# Calculated volume per atom and density of crystals of space group R-3m that contain fluorine

VASP 6.6.1 calculations with PBE gave the volume per atom and density of the 11 crystals of space group R-3m that contain fluorine in the table. The mean atomic mass follows directly from each formula and is not an output of the calculations.

\begin{tabular}{lrrr}
\hline
crystal & mean atomic mass (u) & volume per atom (Å³) & density (g/cm³) \\
\hline
Pb3F2 & 131.9 & 27.85 & 7.9 \\
PbF & 113.1 & 20.62 & 9.1 \\
Hg2H3F & 70.5 & 15.12 & 7.7 \\
Zr3Si2F & 58.1 & 17.03 & 5.7 \\
KAgF2 & 46.2 & 17.66 & 4.3 \\
V3F & 43.0 & 13.13 & 5.4 \\
KZnF3 & 32.3 & 26.43 & 2.0 \\
KNaF2 & 25.0 & 16.22 & 2.6 \\
Si2F3 & 22.6 & 14.93 & 2.5 \\
Li2ClF & 17.1 & 12.18 & 2.3 \\
LiHF2 & 11.5 & 8.78 & 2.2 \\
\hline
\end{tabular}

No crystal in the table exceeds Pb3F2 in volume per atom (27.85 Å³), and none falls below LiHF2 (8.78 Å³). On the whole, the volume per atom is larger for crystals whose mean atomic mass is higher. The tendency fails for Hg2H3F compared with KZnF3. Its mean atomic mass is higher (70.5 u against 32.3 u), but its volume per atom is smaller (15.12 Å³ against 26.43 Å³).